Table of distance to the site's neighbours and change in volume per atom for point defects in crystals that contain silicon

Calculations with PET-OMAD-S in UPET 0.3.1 gave the distance to the site's neighbours and change in volume per atom of 15 point defects in crystals that contain silicon. These values are collected in the table.

<table>
<tr><th>crystal</th><th>crystal structure</th><th>defect</th><th>mean distance to neighbours (Å)</th><th>change in volume (%)</th></tr>
<tr><td>TiSi2</td><td>Cmcm</td><td>As-doped, cell of 30 atoms</td><td>2.79</td><td>0.7</td></tr>
<tr><td>Mg2Si</td><td>antifluorite</td><td>Ag-doped, cell of 48 atoms</td><td>2.75</td><td>-0.5</td></tr>
<tr><td>Ti3MoSi4</td><td>Pm</td><td>25% Sn</td><td>2.71</td><td>9.3</td></tr>
<tr><td>HfSi2</td><td>Cmcm</td><td>12.5% Ga</td><td>2.70</td><td>1.2</td></tr>
<tr><td>MoSiAs</td><td>P4/nmm</td><td>Al-doped, cell of 24 atoms</td><td>2.56</td><td>0.5</td></tr>
<tr><td>Si4Ge3Sn</td><td>R3m</td><td>Mg-doped, cell of 32 atoms</td><td>2.53</td><td>-0.6</td></tr>
<tr><td>SrAl2Si2</td><td>P-3m1</td><td>Ga-doped, cell of 30 atoms</td><td>2.53</td><td>-0.1</td></tr>
<tr><td>Si</td><td>diamond</td><td>6.25% Al</td><td>2.40</td><td>2.1</td></tr>
<tr><td>NiSi2</td><td>fluorite</td><td>Ga-doped, cell of 24 atoms</td><td>2.38</td><td>0.3</td></tr>
<tr><td>Co3NiSi8</td><td>Pm-3m</td><td>Zn-doped, cell of 24 atoms</td><td>2.38</td><td>0.8</td></tr>
<tr><td>SiGe</td><td>P-6m2</td><td>4.17% P</td><td>2.36</td><td>-0.5</td></tr>
<tr><td>Si4Ge3Sn4C5</td><td>Pm</td><td>10% P</td><td>2.33</td><td>3.7</td></tr>
<tr><td>Ti3Mo3Si2C4</td><td>P3m1</td><td>16.7% Hf</td><td>2.19</td><td>1.9</td></tr>
<tr><td>HfSiO4</td><td>Cmmm</td><td>Sc-doped, cell of 24 atoms</td><td>2.07</td><td>-0.3</td></tr>
<tr><td>SiGeO4</td><td>Cmmm</td><td>B-doped, cell of 24 atoms</td><td>1.95</td><td>0.1</td></tr>
</table>

Knowing the change in volume per atom of a crystal in this table says little about its distance to the site's neighbours.